Using the unnamed code with PBEsol, the volume per atom, effective hole mass and band gap were calculated for 6 crystals that contain oxygen, and the results are collected below. The mean atomic mass column follows from the formulas and is not an outcome of the calculations. It is known that PBEsol generally underestimates band gaps relative to measurement.

| crystal | structure | volume per atom (Å³) | hole mass (mₑ) | band gap (eV) | mean atomic mass (u) |
|---|---|---|---|---|---|
| LiAu7O4 | C2/m | 16.4 | 0.237 | 0.44 | 121 |
| LiRePb2O6 | Fm-3m | 12.2 | 0.447 | 1.23 | 70 |
| LaGaO3 | R-3c | 11.7 | 1.280 | 3.70 | 51 |
| Zn2GeO3 | Imm2 | 12.9 | 1.282 | 0.89 | 42 |
| LaScAl2O6 | R32 | 10.2 | 0.993 | 3.79 | 33 |
| AlGaO3 | C2/m | 10.1 | 4.165 | 3.33 | 29 |

The volume per atom ranges from 10.1 Å³ for AlGaO3 to 16.4 Å³ for LiAu7O4. Crystals with a higher mean atomic mass tend to have a larger volume per atom as well. The tendency does not hold for LiRePb2O6 compared with Zn2GeO3. Although the mean atomic mass of LiRePb2O6 is higher, 70 u as opposed to 42 u, its volume per atom of 12.2 Å³ is smaller than the 12.9 Å³ of Zn2GeO3.